The following table reports calculated minimum direct gap and effective hole mass for 14 crystals that contain lutetium, obtained with PBEsol in VASP. Structural relaxation had been carried out separately with PBE before the properties were computed. The mean atomic mass is included for reference and is fixed by the formula, independent of the calculations.

| crystal | minimum direct gap (eV) | mean atomic mass (u) | hole mass (mₑ) |
|---|---|---|---|
| LuScS3 (R-3c) | 1.58 | 63.22 | 0.367 |
| Lu2ScInN4 (R3m) | 1.64 | 70.72 | 0.402 |
| LuYSe2F2 (R-3m) | 2.69 | 76.64 | 0.408 |
| Lu4ZrSe4O4 (C2/m) | 0.66 | 90.08 | 0.421 |
| Lu4HfSe4O4 (C2/m) | 0.91 | 96.79 | 0.434 |
| Lu4Ti3O12 (R-3) | 2.61 | 54.50 | 0.874 |
| LaLuAl2O6 (I-42m) | 3.78 | 46.38 | 1.039 |
| LuTaO4 (P-4m2) | 2.80 | 69.99 | 1.512 |
| LuYTa2O8 (C2) | 4.19 | 62.81 | 1.820 |
| LuAl3O6 (R3) | 4.79 | 35.19 | 2.406 |
| LuGaIn2O6 (R3) | 1.95 | 57.03 | 2.529 |
| Lu2Si2O7 (C2/m) | 4.58 | 47.10 | 2.598 |
| LuSc3Al2Ga2O12 (R3) | 4.34 | 34.76 | 2.916 |
| LuVO4 (I4_1/amd) | 2.83 | 48.32 | 5.755 |

In general, the mean atomic mass decreases as the effective hole mass increases, so that a larger effective hole mass mostly goes with a lower mean atomic mass. Comparing Lu4HfSe4O4 and LuScS3 shows a deviation from this behaviour, since Lu4HfSe4O4 combines a larger effective hole mass (0.434 mₑ against 0.367 mₑ) with a mean atomic mass that is higher (96.79 u against 63.22 u). LuGaIn2O6 and LaLuAl2O6 provide another counterexample, since LuGaIn2O6 combines the larger effective hole mass of the two (2.529 mₑ vs. 1.039 mₑ) with a mean atomic mass that is higher than that of LaLuAl2O6 (57.03 u vs. 46.38 u).